Crystals of two elements: band gaps

The table below lists band gaps for 12 crystals of two elements, calculated with HSE06@PBE in GPAW. All structures had been relaxed with LDA before these calculations. The mean atomic mass needs no calculation. It is fixed by the formula.

| crystal | mean atomic mass (u) | band gap (eV) |
|---|---|---|
| RuSi (P2_13) | 64.6 | 0.5 |
| SiSn (R-3m) | 73.4 | 0.9 |
| WO3 (ReO3 type) | 58.0 | 2.2 |
| Li3N (P6_3/mmc) | 8.7 | 2.3 |
| SnO2 (P3_121) | 50.2 | 3.0 |
| ZrO2 (fluorite) | 41.1 | 5.5 |
| ZrO2 (rutile) | 41.1 | 5.7 |
| ZrO2 (I4_1/amd) | 41.1 | 6.0 |
| ZrO2 (P4_2/nmc) | 41.1 | 6.1 |
| Al2O3 (C2/m) | 20.4 | 6.7 |
| SiO2 (Cc) | 20.0 | 7.6 |
| SiO2 (P3_121) | 20.0 | 7.9 |

Crystals with a larger band gap mostly have a lower mean atomic mass. ZrO2 (P4_2/nmc) and Li3N do not fit this pattern. Band gap is larger for ZrO2 (P4_2/nmc) (6.1 eV against 2.3 eV), while its mean atomic mass is higher (41.1 u against 8.7 u).